Scope: 15 crystals that contain platinum. Quantities: longitudinal speed of sound and elastic constant C13. All were calculated with MACE-MPA-0 in MACE.

| crystal | longitudinal speed of sound (km/s) | C13 (GPa) |
|---|---|---|
| PtSn3Te8 (P-3m1) | 2.65 | 35.12 |
| Co8Pt (I4/mmm) | 5.79 | 157.72 |
| PdPt3Te8 (R-3) | 3.31 | 54.91 |
| Ni3PtRu3Ge4 (P3m1) | 4.97 | 147.39 |
| MnFe2Pt (P-6m2) | 4.19 | 63.49 |
| LiInPt2 (P4/mmm) | 3.85 | 98.75 |
| Co2NiPt (P4/mmm) | 5.43 | 159.01 |
| MnFeCoPt (P4mm) | 4.84 | 182.26 |
| CoPtSn4 (P4/mmm) | 3.70 | 60.81 |
| Fe12PdPt3 (I4/mmm) | 4.50 | 149.58 |
| Li6PtPb2 (P-62m) | 2.72 | 16.24 |
| Ti3Ta2CuPt4 (P4mm) | 4.54 | 149.84 |
| LaInPt (P-62m) | 3.54 | 69.65 |
| FeCoNiPt (P4/mmm) | 5.37 | 165.92 |
| PtBi (NiAs type) | 3.11 | 72.57 |

The trend is positive. Crystals whose longitudinal speed of sound is higher usually show a higher elastic constant C13. Co8Pt and MnFeCoPt do not fit. With 5.79 km/s against 4.84 km/s, Co8Pt has the higher longitudinal speed of sound. Its elastic constant C13, 157.72 GPa, is nonetheless lower than that of MnFeCoPt, 182.26 GPa. For crystals that contain nickel (3 of them), the average elastic constant C13 is 157.44 GPa. For the others it is 92.58 GPa. The elastic constant C13 of MnFeCoPt is the highest in the set (182.26 GPa). The elastic constant C13 of Li6PtPb2 is the lowest (16.24 GPa).